The table below lists longitudinal speed of sound and transverse speed of sound for 13 crystals of three elements, all calculated with MACE-MPA-0 in MACE.

\begin{tabular}{lrrr}
\hline
crystal & structure & longitudinal speed of sound (km/s) & transverse speed of sound (km/s) \\
\hline
ZrVSi4 & P2 & 7.92 & 4.65 \\
MgTiO3 & C2/m & 7.37 & 4.09 \\
TaNb3P4 & Imm2 & 6.64 & 3.80 \\
IrRuO4 & P2\_1/c & 6.62 & 3.48 \\
Si9GeSn2 & P31m & 6.13 & 3.36 \\
V12GaSi3 & Fm-3 & 6.26 & 3.35 \\
V2Zn3Al3 & C222 & 5.70 & 3.00 \\
Li9Sb2As & Immm & 4.77 & 2.98 \\
Ce2HfO6 & Immm & 5.95 & 2.85 \\
Nb6InSn & Pm-3 & 4.87 & 2.68 \\
NbCu3S4 & P-43m & 4.25 & 2.45 \\
Ta2MoN3 & P3 & 5.21 & 2.35 \\
In8AgAu & C222 & 2.42 & 0.78 \\
\hline
\end{tabular}

The highest transverse speed of sound in the table belongs to ZrVSi4, at 4.65 km/s, and the lowest to In8AgAu, at 0.78 km/s. In most cases a higher longitudinal speed of sound goes along with a higher transverse speed of sound. Ta2MoN3 goes against this: its longitudinal speed of sound is higher than that of Li9Sb2As (5.21 km/s against 4.77 km/s), yet its transverse speed of sound is lower (2.35 km/s against 2.98 km/s). For transverse speed of sound, the mean is 3.79 km/s across the 3 crystals that contain silicon and 2.85 km/s across the others.